### Calculated shear modulus, density and elastic constant C13 for crystals that contain silicon

Listed below are the shear modulus, density and elastic constant C13 of 10 crystals that contain silicon. The values were calculated with UPET at the PET-OMat-S level.

| crystal | shear modulus (GPa) | density (g/cm³) | C13 (GPa) |
|---|---|---|---|
| SiSnC2 (R3m) | 118.0 | 5.3 | 57.7 |
| RuWSi (P-62m) | 114.1 | 12.2 | 181.6 |
| ZrFe6Si6 (P6/mmm) | 91.3 | 6.2 | 97.3 |
| Ti2SiC (R-3m) | 81.9 | 4.3 | 87.7 |
| Ni3IrSi2 (P-3m1) | 63.9 | 10.1 | 144.5 |
| VNiSi4 (R-3m) | 59.5 | 4.3 | 83.9 |
| Ni5Ru3Si2Ge2 (P3m1) | 53.6 | 9.0 | 140.5 |
| Si5Sn2 (R3m) | 40.7 | 3.7 | 31.5 |
| TiCrSiC (R3m) | 31.2 | 4.9 | 121.7 |
| Si4Ge3Sn5 (P3m1) | 30.8 | 4.6 | 24.9 |

In most cases, the density is higher where the elastic constant C13 is higher. An exception is provided by Ti2SiC and SiSnC2: Ti2SiC has the higher elastic constant C13 (87.7 GPa against 57.7 GPa), yet its density is lower (4.3 g/cm³ against 5.3 g/cm³). The densities range from 3.7 g/cm³ for Si5Sn2 to 12.2 g/cm³ for RuWSi. When the crystals are divided according to whether they contain tin, mean densities of 4.5 g/cm³ (for the 3 that do) and 7.3 g/cm³ (for the others) are obtained.